The density of states near the Fermi level, formation energy and volume per atom of 10 crystals of space group R3m in this table come from PBEsol calculations in VASP.

| crystal | DOS within 0.2 eV of the Fermi level (states/eV per atom) | formation energy (eV/atom) | volume per atom (Å³) |
|---|---|---|---|
| NbVSiC | 0.90 | -0.47 | 12.628 |
| Cu3AgPd2Sn2 | 0.33 | -0.16 | 15.254 |
| Zn2CuAuGe2 | 0.31 | -0.03 | 16.985 |
| ZnRuP2 | 0.70 | -0.01 | 18.401 |
| SrTiNi2Sb2 | 0.29 | -0.63 | 20.709 |
| ZnGeAsP | 0.08 | -0.13 | 21.169 |
| AuBiSeS | 0.21 | -0.11 | 22.077 |
| Zr2Ge3Sn2C | 0.42 | 0.26 | 24.154 |
| Al3Sb2AsP4 | 0.25 | -0.09 | 24.643 |
| Ga4InSb4P | 0.07 | -0.09 | 27.998 |

A smaller volume per atom is mostly found in crystals whose density of states near the Fermi level is higher. Compare Zr2Ge3Sn2C and SrTiNi2Sb2: the density of states near the Fermi level is higher for Zr2Ge3Sn2C (0.42 states/eV per atom, against 0.29 states/eV per atom), but the volume per atom is larger (24.154 Å³, against 20.709 Å³).